# Crystals that contain chlorine compared by effective hole mass and effective electron mass

The table lists the effective hole mass and effective electron mass of 13 crystals that contain chlorine. All values were calculated with PBE in VASP 6.6.1. The calculations say nothing about whether these crystals can be made. Some have only been computed.

| crystal | structure | hole mass (mₑ) | electron mass (mₑ) |
|---|---|---|---|
| Cs2Sn2IBrCl4 | P4/mmm | 0.088 | 0.125 |
| Rb2Au2I3Cl3 | Fmm2 | 0.184 | 0.199 |
| RbPbCl3 | cubic perovskite | 0.213 | 0.283 |
| Cs2CdPbBr5Cl | P4/mmm | 0.343 | 0.321 |
| In2Tl2IBr2Cl | P4mm | 0.439 | 0.201 |
| Cs2InTlCl6 | R3m | 0.554 | 0.202 |
| Hf4As2BrClO4 | P1 | 0.627 | 0.987 |
| Li2HCl | P4/mbm | 0.733 | 0.472 |
| Cu3AgCl4 | P-43m | 0.805 | 0.214 |
| Rb6IClO2 | P4/mmm | 1.029 | 0.315 |
| PbClF | P6_3/mmc | 1.056 | 0.601 |
| Sr2SiN2Cl2 | C2/m | 2.041 | 0.461 |
| ScAg3Cl4F2 | I4/mmm | 2.200 | 0.579 |

The largest effective hole mass here is 2.200 mₑ, for ScAg3Cl4F2. The smallest is 0.088 mₑ, for Cs2Sn2IBrCl4. Where the effective electron mass is larger, the effective hole mass is mostly larger too. Hf4As2BrClO4 has a larger effective electron mass than Sr2SiN2Cl2, at 0.987 mₑ against 0.461 mₑ. Yet its effective hole mass is smaller, at 0.627 mₑ against 2.041 mₑ. The 4 crystals that contain bromine have a mean effective hole mass of 0.374 mₑ. The others have a mean of 0.979 mₑ.